Below are shear modulus, Poisson's ratio and density of 9 crystals that contain tellurium. All values were calculated in UPET with PET-MAD-S 1.6+D3(BJ).

```
crystal                shear modulus (GPa)  Poisson's ratio  density (g/cm³)
InSbTeSe2 (R3m)                         17            0.305            6.280
ScSb3Te4Se2 (Pm)                        18            0.232            5.893
HgTe (zinc blende)                       9            0.402            7.811
InSb3Te4Se2 (Pm)                        17            0.265            6.266
AlAgTeSe (I2_12_12_1)                   15            0.364            5.242
ZnCd3TeS3 (R3m)                         18            0.359            5.087
PdPtTe4 (P2_1/c)                        13            0.421            9.186
InGeTe3 (R-3)                           15            0.266            6.111
Zn2Cd3Te5 (R3m)                         16            0.331            5.771
```

The mean shear modulus is 17 GPa among the 3 crystals that contain antimony and 14 GPa among the others. On the whole, the shear modulus is lower where the Poisson's ratio is higher. ZnCd3TeS3 is an exception: its Poisson's ratio is higher than that of InGeTe3 (0.359 against 0.266), yet its shear modulus is higher (18 GPa against 15 GPa).